Here 18 silicon-doped crystals that contain phosphorus are compared by their substitution energy, distance to the site's neighbours and maximum gap near the Fermi level, each value calculated with r2SCAN as implemented in VASP.

<table>
<tr><th>crystal</th><th>crystal structure</th><th>defect</th><th>substitution energy (eV)</th><th>mean distance to neighbours (Å)</th><th>max. gap near the Fermi level (eV)</th></tr>
<tr><td>MgSnP2S6</td><td>–</td><td>Si-doped, sheet, cell of 30 atoms</td><td>−0.67</td><td>2.14</td><td>1.907</td></tr>
<tr><td>Al3BAs2P2</td><td>P3m1</td><td>Si-doped, cell of 32 atoms</td><td>−0.49</td><td>2.26</td><td>0.653</td></tr>
<tr><td>LiZnPS4</td><td>I-4</td><td>Si-doped, cell of 35 atoms</td><td>0.07</td><td>2.12</td><td>3.111</td></tr>
<tr><td>AlBP2</td><td>P3m1</td><td>Si-doped, cell of 36 atoms</td><td>0.29</td><td>2.34</td><td>0.460</td></tr>
<tr><td>BPS4</td><td>I-4</td><td>Si-doped, cell of 30 atoms</td><td>1.19</td><td>2.12</td><td>2.554</td></tr>
<tr><td>Ga4SbAsP2</td><td>Amm2</td><td>Si-doped, cell of 32 atoms</td><td>1.33</td><td>2.42</td><td>0.596</td></tr>
<tr><td>AlInB2P4</td><td>Amm2</td><td>Si-doped, cell of 32 atoms</td><td>1.58</td><td>2.27</td><td>0.429</td></tr>
<tr><td>AlGa5As4P2</td><td>Pmm2</td><td>Si-doped, cell of 24 atoms</td><td>1.68</td><td>2.34</td><td>1.039</td></tr>
<tr><td>Al5B2As5P2</td><td>R3m</td><td>Si-doped, cell of 42 atoms</td><td>1.78</td><td>2.34</td><td>0.774</td></tr>
<tr><td>AlGa2InP4</td><td>P-42m</td><td>Si-doped, cell of 32 atoms</td><td>1.79</td><td>2.29</td><td>1.640</td></tr>
<tr><td>AlIn5As4P2</td><td>Pm</td><td>Si-doped, cell of 24 atoms</td><td>1.80</td><td>2.56</td><td>0.426</td></tr>
<tr><td>Ga5BP6</td><td>P3m1</td><td>Si-doped, cell of 36 atoms</td><td>1.89</td><td>2.34</td><td>0.417</td></tr>
<tr><td>Al4GaP5</td><td>Imm2</td><td>Si-doped, cell of 30 atoms</td><td>2.09</td><td>2.28</td><td>1.798</td></tr>
<tr><td>Al5As3P2</td><td>R3m</td><td>Si-doped, cell of 30 atoms</td><td>2.17</td><td>2.36</td><td>1.609</td></tr>
<tr><td>Al2Ga4As3P3</td><td>Pm</td><td>Si-doped, cell of 24 atoms</td><td>2.22</td><td>2.40</td><td>1.135</td></tr>
<tr><td>AlIn3P4</td><td>P-43m</td><td>Si-doped, cell of 32 atoms</td><td>2.38</td><td>2.31</td><td>1.539</td></tr>
<tr><td>Al6AsP5</td><td>Cm</td><td>Si-doped, cell of 36 atoms</td><td>3.04</td><td>2.43</td><td>1.505</td></tr>
<tr><td>LiMgP</td><td>half-Heusler</td><td>Si-doped, cell of 48 atoms</td><td>3.28</td><td>2.62</td><td>1.571</td></tr>
</table>

If the rows are compared pairwise, the one with the higher substitution energy usually also has the larger distance to the site's neighbours. Compare Si-doped Al4GaP5 with Si-doped Ga4SbAsP2. With 2.09 eV against 1.33 eV, Si-doped Al4GaP5 has the higher substitution energy, and still its distance to the site's neighbours is smaller: 2.28 Å against 2.42 Å. Averaged over the 3 crystals that contain sulfur, the substitution energy comes to 0.20 eV, compared with 1.79 eV for the rest. Here the defects carry no charge, and the energies assume atoms are exchanged with the pure elements.